Calculated net spin moment per atom, Fermi velocity and degree of spin polarisation near the Fermi level of crystals of space group P4/mmm

This table gives calculated net spin moment per atom, Fermi velocity and degree of spin polarisation near the Fermi level for 15 crystals of space group P4/mmm. The method is r2SCAN, and the calculations were done in VASP. The structures were relaxed with a different method, PBE, before these calculations. No calculation lies behind the mean atomic mass. It follows directly from the formula.

| crystal | mean atomic mass (u) | net moment per atom (μB) | mean Fermi velocity (×10⁵ m/s) | degree of spin polarisation (%) |
|---|---|---|---|---|
| TiAlCo2 | 48.2 | 0.25 | 4.402 | 94.57 |
| Co2SiGe | 54.6 | 0.36 | 4.736 | 21.18 |
| Zn2FePd | 73.3 | 0.63 | 5.813 | 36.99 |
| MnAl2Ag | 54.2 | 0.68 | 5.858 | 0.55 |
| FeNiAu2 | 127.1 | 0.86 | 4.443 | 41.00 |
| MgFeO2 | 28.0 | 0.87 | 4.465 | 61.52 |
| SrFeO2 | 43.9 | 0.90 | 3.491 | 61.04 |
| FePbO2 | 73.8 | 0.91 | 3.329 | 56.05 |
| MnCu3 | 61.4 | 0.99 | 7.789 | 15.17 |
| MnAl | 41.0 | 1.31 | 4.896 | 47.54 |
| MnSn | 86.8 | 1.90 | 5.530 | 49.75 |
| MnFeNi2 | 57.0 | 2.02 | 4.212 | 54.05 |
| Fe2NiRu | 67.9 | 2.08 | 2.475 | 48.61 |
| MnPd | 80.7 | 2.29 | 8.150 | 14.67 |
| Fe3Co | 56.6 | 2.45 | 5.611 | 29.12 |

Crystals with a higher degree of spin polarisation near the Fermi level tend to have a lower Fermi velocity. Compare MgFeO2 with Fe2NiRu. With 61.52 % against 48.61 %, MgFeO2 has the higher degree of spin polarisation near the Fermi level. Its Fermi velocity, however, is higher, at 4.465 ×10⁵ m/s against 2.475 ×10⁵ m/s. Among these crystals, TiAlCo2 has the highest degree of spin polarisation near the Fermi level (94.57 %) and MnAl2Ag the lowest degree of spin polarisation near the Fermi level (0.55 %). Of the crystals listed, 3 contain oxygen. Their mean degree of spin polarisation near the Fermi level is 59.54 %, while the remaining crystals average 37.77 %.